# Films with (11-20) faces compared by band gap and electron affinity

This table covers 14 films with (11-20) faces. For each, it gives the band gap and electron affinity, calculated with WC in GPAW. All geometries had been optimized with r2SCAN before this work.

```
crystal,crystal structure,film,band gap (eV),electron affinity (eV)
InAlSb2(11-20),P3m1,6.7 Å,0.57,4.4
CdSiTeC(11-20),R3m,7.8 Å,0.71,4.4
Ga2PN(11-20),P3m1,7.0 Å,1.10,4.3
InSb(11-20),wurtzite,6.9 Å,0.75,4.1
Cd2PCl(11-20),R3m,10.8 Å,0.84,4.1
AlGaSbAs(11-20),R3m,8.3 Å,0.85,4.1
In3AsP2(11-20),P3m1,8.4 Å,1.09,4.0
ZnCdTeSe(11-20),R3m,6.4 Å,1.51,3.9
GaInP2(11-20),P3m1,10.0 Å,1.38,3.9
Al3AsPN(11-20),P3m1,3.7 Å,1.68,3.9
MgZnSeS(11-20),R3m,6.0 Å,2.52,3.5
MgBeHgS3(11-20),P3m1,3.9 Å,2.61,3.3
CaBe2As2(11-20),P-3m1,7.7 Å,1.50,2.6
AlBN2(11-20),P3m1,8.6 Å,2.85,2.3
```

Crystals with a larger band gap tend to have a smaller electron affinity. Compare Ga2PN(11-20) with InSb(11-20). The band gap of Ga2PN(11-20) is larger, at 1.10 eV against 0.75 eV. But its electron affinity is larger, at 4.3 eV against 4.1 eV. Compare ZnCdTeSe(11-20) and CaBe2As2(11-20). Their band gaps, 1.51 eV and 1.50 eV, are almost equal. Their electron affinities, 3.9 eV and 2.6 eV, are clearly different.